Calculated change in volume per atom and distance to the site's neighbours of point defects in crystals that contain carbon

The table lists the change in volume per atom and distance to the site's neighbours of 8 point defects in crystals that contain carbon, calculated with rev-vdW-DF2 in Quantum ESPRESSO 7.5.

| crystal | crystal structure | defect | change in volume (%) | mean distance to neighbours (Å) |
|---|---|---|---|---|
| B2TeC | R3m | 25% As | −3.158 | 2.0298 |
| Tl2HgC2 | P-3m1 | 14.3% Au | −0.606 | 2.1978 |
| MoSi2C3 | P3m1 | 25% In | 7.920 | 2.1765 |
| Si3Ge5Sn3C | P3m1 | 6.67% Al | 0.433 | 2.5038 |
| GeSiC2 | Amm2 | Bi-doped, cell of 32 atoms | −0.919 | 2.0600 |
| SiC | P-6m2 | In-doped, cell of 36 atoms | 2.470 | 2.0854 |
| Nb2CS2 | R-3m | Cl-doped, cell of 35 atoms | 0.556 | 2.6063 |
| C | R-3m | 6.25% B | 1.626 | 1.4765 |

No consistent trend connects the change in volume per atom with the distance to the site's neighbours in this table. The largest distance to the site's neighbours in the table belongs to Cl-doped Nb2CS2, at 2.6063 Å, and the smallest distance to the site's neighbours to C with 6.25% B, at 1.4765 Å.